The table lists the elastic constant C11, elastic constant C44 and maximum zone-centre phonon frequency without LO shift of 13 crystals of space group R-3m, calculated with PET-MAD-S 1.6 in UPET.

```json
[
  {"crystal": "Ta4Nb3C7", "C11 (GPa)": 402, "C44 (GPa)": 191, "max. phonon at Γ, no LO shift (cm⁻¹)": 607.85},
  {"crystal": "TaNbSi2", "C11 (GPa)": 242, "C44 (GPa)": 123, "max. phonon at Γ, no LO shift (cm⁻¹)": 393.87},
  {"crystal": "Sc4InN5", "C11 (GPa)": 410, "C44 (GPa)": 126, "max. phonon at Γ, no LO shift (cm⁻¹)": 668.04},
  {"crystal": "Tl4C3", "C11 (GPa)": 142, "C44 (GPa)": 29, "max. phonon at Γ, no LO shift (cm⁻¹)": 459.65},
  {"crystal": "Zn6Sb3As", "C11 (GPa)": 73, "C44 (GPa)": 15, "max. phonon at Γ, no LO shift (cm⁻¹)": 189.78},
  {"crystal": "CuBiCl4", "C11 (GPa)": 37, "C44 (GPa)": 13, "max. phonon at Γ, no LO shift (cm⁻¹)": 272.68},
  {"crystal": "Zr2Nb3N5", "C11 (GPa)": 354, "C44 (GPa)": 160, "max. phonon at Γ, no LO shift (cm⁻¹)": 501.55},
  {"crystal": "CuAu6", "C11 (GPa)": 159, "C44 (GPa)": 21, "max. phonon at Γ, no LO shift (cm⁻¹)": 203.31},
  {"crystal": "Zr3Si3N8", "C11 (GPa)": 421, "C44 (GPa)": 111, "max. phonon at Γ, no LO shift (cm⁻¹)": 854.66},
  {"crystal": "Sr4CdHgGe2", "C11 (GPa)": 68, "C44 (GPa)": 24, "max. phonon at Γ, no LO shift (cm⁻¹)": 122.87},
  {"crystal": "Cu3Pt2", "C11 (GPa)": 328, "C44 (GPa)": 55, "max. phonon at Γ, no LO shift (cm⁻¹)": 250.71},
  {"crystal": "Li4InCuSn2", "C11 (GPa)": 92, "C44 (GPa)": 7, "max. phonon at Γ, no LO shift (cm⁻¹)": 386.59},
  {"crystal": "HfNb4C2N3", "C11 (GPa)": 411, "C44 (GPa)": 161, "max. phonon at Γ, no LO shift (cm⁻¹)": 619.79}
]
```

In most cases, the crystals with the higher elastic constant C11 also have the higher maximum zone-centre phonon frequency without LO shift. A departure from this pattern appears for Cu3Pt2 and Tl4C3. The elastic constant C11 is higher for Cu3Pt2 (328 GPa) than for Tl4C3 (142 GPa), yet the maximum zone-centre phonon frequency without LO shift is lower for Cu3Pt2 (250.71 cm⁻¹) than for Tl4C3 (459.65 cm⁻¹). Zn6Sb3As and CuBiCl4 likewise run against the tendency. With 73 GPa, Zn6Sb3As has a higher elastic constant C11 than CuBiCl4, which has 37 GPa. Nevertheless, the maximum zone-centre phonon frequency without LO shift of Zn6Sb3As is lower: 189.78 cm⁻¹ versus 272.68 cm⁻¹. The highest maximum zone-centre phonon frequency without LO shift in the table belongs to Zr3Si3N8, at 854.66 cm⁻¹, and the lowest maximum zone-centre phonon frequency without LO shift to Sr4CdHgGe2, at 122.87 cm⁻¹. A mean maximum zone-centre phonon frequency without LO shift of 661.01 cm⁻¹ is found for the 4 crystals that contain nitrogen, while the other crystals average 320.81 cm⁻¹.